For 7 crystals of three elements, the effective hole mass, effective electron mass, minimum optical phonon frequency and Debye temperature were calculated with PBE using GPAW, and the results are collected in the following table.

```
crystal      structure  hole mass (mₑ)  electron mass (mₑ)  min. optical phonon at Γ (cm⁻¹)  elastic Debye temperature (K)
Ga2CS             P3m1            0.30                 0.1                            98.55                          431.8
MgHgS2            P3m1            0.34                 0.1                            48.45                          214.7
Mg4TeSe3         P-43m            0.48                 0.2                            69.40                          231.7
HfNiSi    half-Heusler            0.68                 0.6                           238.33                          405.8
TiPtSi    half-Heusler            0.75                 0.5                           247.74                          359.6
CdSnS3             R-3            0.82                 0.1                            31.85                          183.5
TiSiC2             R3m            1.42                 0.8                           169.06                          647.8
```

Of the crystals listed, TiSiC2 has the highest Debye temperature (647.8 K), while the lowest Debye temperature belongs to CdSnS3 (183.5 K). In these crystals, a higher minimum optical phonon frequency generally goes along with a higher Debye temperature. A counterexample is provided by TiPtSi, whose minimum optical phonon frequency of 247.74 cm⁻¹ is higher than the 98.55 cm⁻¹ of Ga2CS, while its Debye temperature of 359.6 K is lower than that of Ga2CS, which is 431.8 K. The 3 crystals that contain silicon have a mean Debye temperature of 471.1 K, while the mean for the remaining crystals is 265.4 K.